We report the band gap and mean nearest-neighbour distance of 13 crystals of 5 elements, calculated at the PBEsol level with VASP.

```
crystal              band gap (eV)  mean nearest-neighbour distance (Å)
CuAgHgGeSe4 (Ama2)             0.0                               2.4272
BaSrVSbO6 (F-43m)              0.0                               2.1633
CsRbZrI3Br3 (C2)               1.8                               2.9200
Al8Ga2SbAs5P4 (C2)             1.1                               2.4219
Cs2SnPbI4Br2 (Pmmm)            0.5                               3.2659
YSc2AlGaN5 (Cm)                0.8                               2.1040
KZn2BCl2O3 (R32)               3.8                               1.8958
BaSrZrHfO6 (P4/nmm)            3.4                               2.2281
BaSrCu2S2F2 (P4mm)             1.7                               2.4330
BeCu2SiSeS3 (Cm)               1.2                               2.1795
BaAlBO3F2 (P-62c)              6.3                               1.7315
K2Zr2Au2PN3 (Fmm2)             0.4                               2.1970
Ta4W4SiCN4 (C222)              0.0                               2.1162
```

Comparison of the band gap with the mean nearest-neighbour distance reveals no consistent trend across these crystals. Across the table, the mean nearest-neighbour distance spans from 1.7315 Å in BaAlBO3F2 up to 3.2659 Å in Cs2SnPbI4Br2.